## Films with (11-20) faces: ionisation energy, electron affinity and minimum direct gap

We calculated ionisation energy, electron affinity and minimum direct gap for 8 films with (11-20) faces. The runs used PBE0@PBE in GPAW. Results are in the table. The crystal structures were relaxed beforehand with r2SCAN.

```
crystal,crystal structure,film,ionisation energy (eV),electron affinity (eV),minimum direct gap (eV)
Ba2TlPCl2(11-20),P-6m2,6.7 Å,3.41,1.91,1.508
ZnCdTe2(11-20),P3m1,6.6 Å,6.32,2.95,3.373
MgZnSe2(11-20),P3m1,10.4 Å,6.98,3.02,3.963
GaAs(11-20),wurtzite,8.1 Å,5.90,3.15,2.880
NaInSe2(11-20),R-3m,6.0 Å,5.72,3.18,2.544
Al2SbP(11-20),R3m,12.4 Å,5.56,3.70,2.337
Cd2HgS3(11-20),P3m1,8.3 Å,6.86,4.00,2.859
GaInP2(11-20),R3m,6.0 Å,6.06,4.20,2.055
```

The minimum direct gap of MgZnSe2(11-20) is the largest in the set (3.963 eV). The minimum direct gap of Ba2TlPCl2(11-20) is the smallest (1.508 eV). Sorting by minimum direct gap roughly sorts by ionisation energy too. A larger minimum direct gap mostly means a higher ionisation energy.

Compare NaInSe2(11-20) and GaInP2(11-20). Minimum direct gap: 2.544 eV and 2.055 eV. Ionisation energy: 5.72 eV and 6.06 eV. So NaInSe2(11-20) has the larger minimum direct gap but the lower ionisation energy. Grouped by whether they contain phosphorus: mean minimum direct gap is 1.967 eV for the 3 that do and 3.124 eV for those that do not.